# Computed effective hole mass and band gap for crystals of three elements

The table below collects the effective hole mass and band gap for 10 crystals of three elements, computed with r2SCAN+rVV10 in VASP 6.6.1. For the structures, we used ones already relaxed with PBE+D3(BJ), a separate method from the one used here. Mean atomic mass is different: there is no calculation behind it, just the chemical formula.

| crystal | structure | hole mass (mₑ) | mean atomic mass (u) | band gap (eV) |
|---|---|---|---|---|
| ZnSnO2 | Imma | 0.8 | 54.02 | 1.58 |
| Al6Se5S | Cm | 0.5 | 49.07 | 1.45 |
| GaInS2 | P6_3mc | 0.4 | 62.17 | 1.40 |
| ZrHfS4 | P2/m | 0.7 | 66.33 | 1.02 |
| ZrHfS4 | P2_1/m | 0.7 | 66.33 | 1.01 |
| WMoO4 | Cm | 0.5 | 57.30 | 0.90 |
| Zr3Se2S4 | C2/m | 0.6 | 62.21 | 0.73 |
| TaReS4 | Pm | 0.7 | 82.57 | 0.65 |
| Sb8Te5S7 | Pm | 0.4 | 91.83 | 0.53 |
| Hf3TeSe5 | R3 | 0.2 | 117.55 | 0.37 |

Broadly, crystals with a larger band gap have a lower mean atomic mass, though not every pair follows this. Take ZrHfS4 (P2/m) and WMoO4, though. The band gap of ZrHfS4 (P2/m) is larger, 1.02 eV to 0.90 eV, but its mean atomic mass, at 66.33 u, is higher than the 57.30 u of WMoO4. Of all the crystals here, ZnSnO2 gives the largest band gap, 1.58 eV, and Hf3TeSe5 the smallest band gap, 0.37 eV.